Calculated band gap, effective hole mass and effective electron mass are given for 6 crystals that contain sulfur. The calculations used TPSS and were run in VASP. Structures were taken from a prior relaxation with r2SCAN+D3(BJ).

```
crystal   structure  band gap (eV)  hole mass (mₑ)  electron mass (mₑ)
HfSn3S8        C2/m           0.68            0.75                 0.5
HfSnSe3S       P3m1           0.37            0.27                 0.4
W3MoS12          P4           0.88            1.67                 0.4
WMoS6          P4cc           0.94            1.51                 0.4
In3TeSeS         Cm           0.68            0.26                 0.1
In4Se3S          Cm           0.67            0.22                 0.1
```

Of the crystals listed, W3MoS12 has the largest effective hole mass, at 1.67 mₑ, and In4Se3S the smallest, at 0.22 mₑ. In general, the effective hole mass is larger where the band gap is larger. The relation is a tendency, not a rule.

A counterexample is WMoS6 against W3MoS12: its band gap is larger (0.94 eV against 0.88 eV), but its effective hole mass of 1.51 mₑ is smaller than the 1.67 mₑ of W3MoS12. The mean effective hole mass is 0.25 mₑ over the 3 crystals that contain selenium and 1.31 mₑ over all other entries.